### Table of maximum shift of a host atom, outward shift of the neighbours and defect formation energy for point defects in crystals that contain silicon

Listed below are 7 point defects in crystals that contain silicon with their maximum shift of a host atom, outward shift of the neighbours and defect formation energy. All values were computed with PET-MAD-S 1.6 using UPET.

```
crystal	crystal structure	defect	max. shift of a host atom (Å)	mean outward shift of neighbours (Å)	defect formation energy (eV)
Si3Ge5	Cm	Ge-on-Si antisite (site 2 of 3), cell of 32 atoms	0.0	0.04	0.01
Ir4SiGe3	R3	Ge-on-Si antisite, cell of 32 atoms	0.1	0.03	0.76
HfPtSi	Pnma	Si-on-Pt antisite, cell of 24 atoms	0.2	-0.02	2.20
CoSi	P2_13	Co vacancy, cell of 31 atoms	0.1	-0.03	0.28
Si5Ge6Sn	Pm	Si-on-Ge antisite (site 6 of 6), cell of 24 atoms	0.0	-0.04	0.02
SiGe	zinc blende	Si-on-Ge antisite, cell of 32 atoms	0.0	-0.04	-0.02
Co3IrSi3Ge	R3	Si-on-Ir antisite, cell of 32 atoms	0.3	-0.05	3.44
```

The defect formation energy ranges from −0.02 eV for the Si-on-Ge antisite in SiGe to 3.44 eV for the Si-on-Ir antisite in Co3IrSi3Ge. A larger maximum shift of a host atom mostly goes with a higher defect formation energy in these crystals.